### Point defects in crystals that contain cobalt: calculated density of states near the Fermi level and distance to the site's neighbours

The table lists the density of states near the Fermi level and distance to the site's neighbours of 12 point defects in crystals that contain cobalt, calculated with PBEsol in VASP.

```
crystal      crystal structure                      defect  DOS within 0.4 eV of the Fermi level (states/eV per atom)  mean distance to neighbours (Å)
CoNi3Si2                Pmc2_1  Sb-doped, cell of 24 atoms                                                      0.516                            2.505
Al2CoNi4Si3               Amm2                      25% Ag                                                      0.463                            3.045
Co9S8                    Fm-3m  Ga-doped, cell of 34 atoms                                                      0.539                            2.454
TaAlCo2                 P4/mmm                      25% Cu                                                      0.730                            2.684
MnCo2Sn                Heusler                    12.5% Ga                                                      0.480                            2.474
CoNi3Si8                  Cmmm  Fe-doped, cell of 24 atoms                                                      0.203                            2.283
Co2NiS4                 spinel                    12.5% As                                                      0.436                            2.371
Al5Co2Ni2Ir                R3m                       5% Sn                                                      0.557                            2.562
Co2NiAg                   P3m1                    12.5% Cu                                                      1.052                            2.522
Co                         fcc                     3.7% Ni                                                      1.146                            2.453
Al3CoPtRu                 P4mm  Au-doped, cell of 24 atoms                                                      0.374                            2.787
FeCoNi                    P3m1  Pt-doped, cell of 27 atoms                                                      1.209                            2.526
```

Al2CoNi4Si3 with 25% Ag has the largest distance to the site's neighbours in the table (3.045 Å), and Fe-doped CoNi3Si8 the smallest distance to the site's neighbours (2.283 Å). The table reveals no consistent connection between density of states near the Fermi level and distance to the site's neighbours.